## Band gaps of crystals that contain indium

Ran 13 crystals that contain indium in VASP with SCAN. The table lists the resulting band gaps. Structures were relaxed beforehand with a different method, r2SCAN. Mean atomic mass is not a calculated result. It follows from the formula. Not all of these crystals may be possible to make. Calculations of this kind cannot tell. Some are only known on paper.

```
crystal     structure  band gap (eV)  mean atomic mass (u)
Sc2Al3InN6       C2/m            2.6                 30.81
Al3InN4         P-43m            3.0                 31.47
In2Si2O7         C2/m            3.5                 36.16
SrVInO4          I4mm            0.0                 45.34
In4SiO8          C2/m            1.7                 47.34
YScIn2N4         R-3m            2.3                 52.44
Ba4NbInO8        C2/m            2.8                 63.22
Ga2In3P5           C2            1.3                 63.88
InFeCo2       Heusler            0.0                 72.13
Sr4InBi          P4mm            0.0                112.38
LaInAg2       Heusler            0.0                117.37
LaIn2            Imma            0.0                122.85
InAu3O2          Pmma            0.0                122.95
```

Average band gap: 2.6 eV over the 3 crystals that contain nitrogen, 0.9 eV over all others. Where the band gap is larger, the mean atomic mass is mostly lower. Not all pairs follow. For Ga2In3P5, band gap is 1.3 eV and mean atomic mass is 63.88 u. For SrVInO4, band gap is 0.0 eV and mean atomic mass is 45.34 u. So the larger band gap comes with the higher mean atomic mass here.